The table below lists the formation energy and volume per atom of 10 crystals that contain mercury, calculated with PET-MAD-S 1.6 in UPET. The mean atomic mass listed was obtained from the formula of each crystal.

```
crystal        structure  mean atomic mass (u)  formation energy (eV/atom)  volume per atom (Å³)
Ag2HgSi            F-43m                 111.1                       0.424                18.578
Cu2HgSnS4            I-4                  71.8                      -0.404                21.320
CaLa4HgSe8           I-4                 102.0                      -1.994                26.728
HgCdTe2             R-3m                 142.1                      -0.234                28.444
Cd3Hg2Te4S            Cm                 128.1                      -0.443                33.206
Zn4Hg4Te4SeS3         Pm                 109.3                      -0.431                27.468
Cd3HgTe3Se           R3m                 124.9                      -0.513                33.715
HgCdTe2              R3m                 142.1                      -0.397                35.349
ZrHgS3              R-3c                  77.6                      -1.109                22.707
CaHgAs          P6_3/mmc                 105.2                      -0.605                24.247
```

In most cases, the crystals with the higher mean atomic mass also showed the larger volume per atom. Ag2HgSi and CaLa4HgSe8 went against this trend. Ag2HgSi had the higher mean atomic mass of the two (111.1 u against 102.0 u), yet its volume per atom was smaller: 18.578 Å³ against 26.728 Å³. Another departure from the tendency was recorded for HgCdTe2 (R-3m) against Cd3HgTe3Se. Although HgCdTe2 (R-3m) had the higher mean atomic mass of the two (142.1 u versus 124.9 u), its volume per atom was smaller than that of Cd3HgTe3Se (28.444 Å³ versus 33.715 Å³). Averaged over the 4 crystals that contain cadmium, the volume per atom was 32.678 Å³. For the rest it was 23.508 Å³. The upper end of the volume per atom range was 35.349 Å³, for HgCdTe2 (R3m). The lower end was 18.578 Å³, for Ag2HgSi.